**Crystals of space group I4/mmm that contain palladium: density and mean nearest-neighbour distance**

For 9 crystals of space group I4/mmm that contain palladium, the density and mean nearest-neighbour distance were calculated with r2SCAN, using GPAW 26.7.0. The results are gathered in the table below. The mean atomic mass in the table is not a result of the calculations. It follows directly from the formula.

| crystal | density (g/cm³) | mean nearest-neighbour distance (Å) | mean atomic mass (u) |
|---|---|---|---|
| Pd | 11.7 | 2.7064 | 106.4 |
| Ag2PdH2 | 9.3 | 1.8018 | 64.8 |
| BaPd2As2 | 7.7 | 2.7584 | 100.0 |
| SrPd2Sb2 | 7.6 | 2.8528 | 108.8 |
| SrPd2As2 | 7.5 | 2.7136 | 90.1 |
| CaPd2Ge2 | 7.0 | 2.6605 | 79.6 |
| CaPd2As2 | 7.0 | 2.6500 | 80.6 |
| BaCaPd4P4 | 6.6 | 2.5863 | 72.7 |
| Na2PdH4 | 2.9 | 1.8778 | 22.3 |

Among the crystals in the table, SrPd2Sb2 has the largest mean nearest-neighbour distance (2.8528 Å), and Ag2PdH2 has the smallest mean nearest-neighbour distance (1.8018 Å). Crystals with a larger mean nearest-neighbour distance tend to have a higher mean atomic mass as well. The tendency is not without exceptions. Compare BaPd2As2 with Pd: the mean nearest-neighbour distance of BaPd2As2, 2.7584 Å, is larger than the 2.7064 Å of Pd, and yet the mean atomic mass of BaPd2As2, 100.0 u, is lower than that of Pd, 106.4 u. A clear trend appears in CaPd2As2 2.6500 Å, SrPd2As2 2.7136 Å, BaPd2As2 2.7584 Å, where only one element changes down a group: the mean nearest-neighbour distance increases from each crystal to the next.